# Films with (11-20) faces compared by mean nearest-neighbour distance and surface energy

MACE calculations with MACE-MPA-0 give the mean nearest-neighbour distance and surface energy of the 6 films with (11-20) faces listed here.

| crystal | crystal structure | film | mean nearest-neighbour distance (Å) | surface energy (J/m²) |
|---|---|---|---|---|
| Ga2PN(11-20) | P3m1 | 7.0 Å | 2.02 | 0.4 |
| NbN(11-20) | WC type | 14.6 Å | 2.19 | 2.4 |
| CsRbI2(11-20) | R-3m | 10.8 Å | 3.68 | 0.2 |
| Bi(11-20) | R-3m | 9.2 Å | 3.07 | 0.3 |
| In3AsP2(11-20) | P3m1 | 6.3 Å | 2.56 | 0.5 |
| Si6SnPb(11-20) | R3m | 12.3 Å | 2.45 | 0.6 |

Surface energy and mean nearest-neighbour distance tend to move in opposite directions across the table. Si6SnPb(11-20) and Ga2PN(11-20) run against this trend. The surface energy of Si6SnPb(11-20) is higher (0.6 J/m² against 0.4 J/m²), but its mean nearest-neighbour distance is larger (2.45 Å against 2.02 Å). CsRbI2(11-20) has the largest mean nearest-neighbour distance (3.68 Å), Ga2PN(11-20) the smallest (2.02 Å).